The values of density and lattice parameter a in the table come from MACE-MPA-0 calculations in MACE on 13 crystals of the CsCl type. The mean atomic mass does not come from the calculations but follows from the formula.

| crystal | density (g/cm³) | mean atomic mass (u) | a (Å) |
|---|---|---|---|
| WMo | 14.665 | 139.90 | 3.1642 |
| TaNb | 12.446 | 136.93 | 3.3182 |
| NiPt | 15.575 | 126.89 | 3.0021 |
| TaCo | 13.896 | 119.94 | 3.0604 |
| TiTa | 10.947 | 114.41 | 3.2620 |
| GdGa | 7.936 | 113.49 | 3.6214 |
| CdAg | 9.435 | 110.14 | 3.3845 |
| GdMn | 7.960 | 106.09 | 3.5374 |
| CuAg | 9.400 | 85.71 | 3.1169 |
| LiGd | 5.215 | 82.09 | 3.7391 |
| TiCd | 7.026 | 80.14 | 3.3584 |
| NiMo | 9.551 | 77.32 | 2.9958 |
| TiNb | 6.640 | 70.39 | 3.2774 |

- A higher mean atomic mass tends to go with a higher density in this set.
- One exception involves GdGa and NiMo. The mean atomic mass of GdGa is higher (113.49 u against 77.32 u), but its density is lower (7.936 g/cm³ against 9.551 g/cm³).
- Although the atoms of GdGa are heavier than those of NiMo, GdGa has the lower density. Density is mean atomic mass over volume per atom, and the volume per atom of GdGa (23.75 Å³) exceeds that of NiMo (13.44 Å³).
- Averaged over the 3 crystals that contain gadolinium, the density comes to 7.037 g/cm³, against 10.958 g/cm³ for the rest.
- The density ranges from 5.215 g/cm³ for LiGd to 15.575 g/cm³ for NiPt.